### Notes on static permittivity and longitudinal speed of sound of crystals that contain aluminium

The table below lists the static permittivity and longitudinal speed of sound of 7 crystals that contain aluminium, which I calculated with PBEsol in the unnamed plane-wave code.

| crystal | static relative permittivity | longitudinal speed of sound (km/s) |
|---|---|---|
| AlAgSiTe4 (I-4) | 12.61 | 3.3 |
| Al2Ag2SeS3 (C2) | 8.68 | 4.7 |
| Al2AsP (R3m) | 11.00 | 6.7 |
| Al4AsP3 (Amm2) | 10.76 | 7.2 |
| YAlCO (P6_3mc) | 18.62 | 8.1 |
| ZrTiAl4O10 (Amm2) | 18.50 | 8.7 |
| Sc3AlGaN5 (Cm) | 52.45 | 9.1 |

Sorting by longitudinal speed of sound roughly sorts by static permittivity too, since higher longitudinal speeds of sound tend to come with higher static permittivities. I note Al4AsP3 against AlAgSiTe4 as an exception: the longitudinal speed of sound is 7.2 km/s vs. 3.3 km/s, so the longitudinal speed of sound of Al4AsP3 is higher, while its static permittivity, 10.76, is lower than the 12.61 I get for AlAgSiTe4. Of all entries, Sc3AlGaN5 comes out with the highest static permittivity (52.45). The lowest static permittivity is that of Al2Ag2SeS3, at 8.68.